## Crystals that contain antimony, bulk modulus, elastic constant C13 and Young's modulus

For 16 crystals that contain antimony, we calculated the bulk modulus, elastic constant C13 and Young's modulus with PET-OMat-S, using UPET. The results are collected in the following table.

\begin{tabular}{lrrr}
\hline
crystal & bulk modulus (GPa) & C13 (GPa) & Young's modulus (GPa) \\
\hline
Rb2Mg2BiSb (P4mm) & 18.41 & 11 & 29.5 \\
AlGa2In3Sb6 (P3m1) & 39.70 & 20 & 53.8 \\
FeSbO3 (R3m) & 75.49 & 22 & 60.7 \\
Al3Ga3Sb5P (P3m1) & 48.78 & 23 & 70.5 \\
Al3Ga2Sb3As2 (R3m) & 52.11 & 26 & 78.0 \\
SrCaCu2Sb2 (P-3m1) & 49.27 & 27 & 79.9 \\
In6Sb5P (P-4m2) & 40.65 & 32 & 49.8 \\
In3Sb2P (I-4m2) & 42.50 & 32 & 56.8 \\
LiNd2AgSb4 (P-4m2) & 56.33 & 38 & 77.9 \\
Ga3SbP2 (I-4m2) & 61.55 & 44 & 93.7 \\
TiAl2GaSb2As2 (P-4m2) & 54.15 & 44 & 50.7 \\
Mn2NiAgSb2 (R3m) & 83.69 & 63 & 69.0 \\
GaB2Sb2As (P3m1) & 74.43 & 64 & 90.1 \\
Ba2TaSbO6 (P4/mmm) & 118.83 & 66 & 156.5 \\
Ti2AlNi2Sb (R3m) & 117.47 & 71 & 180.7 \\
Zr2Co2BiSb (R3m) & 117.46 & 78 & 184.9 \\
\hline
\end{tabular}

The highest Young's modulus in the table belongs to Zr2Co2BiSb, with 184.9 GPa, and the lowest to Rb2Mg2BiSb, with 29.5 GPa. In most cases, the crystal with the higher Young's modulus also has the higher bulk modulus. SrCaCu2Sb2 and FeSbO3 go against this tendency. With a Young's modulus of 79.9 GPa, SrCaCu2Sb2 is above FeSbO3 (60.7 GPa), while the bulk modulus of SrCaCu2Sb2, 49.27 GPa, is lower than that of FeSbO3, 75.49 GPa.